For 12 films with (001) faces we have calculated the mean nearest-neighbour distance and surface energy with PET-OMat-S, using UPET, and the results are collected in the following table.

| crystal | crystal structure | film | mean nearest-neighbour distance (Å) | surface energy (J/m²) |
|---|---|---|---|---|
| In(001) | I4/mmm | 13.6 Å | 3.331 | 0.35 |
| Co2SiGe(001) | P2_1 | 9.0 Å | 2.290 | 1.73 |
| Ni3Sn2Sb2(001) | C2/m | 5.2 Å | 2.589 | 0.40 |
| SiN2(001) | Pa-3 | 6.7 Å | 1.605 | 2.07 |
| TaB(001) | rock salt | 13.8 Å | 2.259 | 2.06 |
| Zr2TaC3(001) | I4/mmm | 20.6 Å | 2.245 | 1.38 |
| Nb5CN4(001) | I4/m | 4.4 Å | 2.143 | 1.01 |
| SrSi2(001) | P4_332 | 8.1 Å | 2.645 | 0.70 |
| CoNi2Si6(001) | Immm | 17.1 Å | 2.314 | 1.32 |
| ZnWO4(001) | P2/c | 7.4 Å | 1.900 | 1.11 |
| PbTe(001) | rock salt | 9.8 Å | 3.192 | 0.17 |
| SiGeO4(001) | P-42_1m | 16.7 Å | 1.811 | 2.31 |

On the whole, crystals with a larger mean nearest-neighbour distance tend to have a lower surface energy, although the trend is not without exceptions. The tendency does not hold for Co2SiGe(001) and Nb5CN4(001). With a larger mean nearest-neighbour distance (2.290 Å against 2.143 Å), Co2SiGe(001) still has a higher surface energy (1.73 J/m² against 1.01 J/m²). The surface energy is highest for SiGeO4(001), where it reaches 2.31 J/m², and lowest for PbTe(001), where it comes to 0.17 J/m². Splitting the table into the 5 crystals that contain silicon and those that do not, we find mean values of the surface energy of 1.63 J/m² and 0.93 J/m² respectively.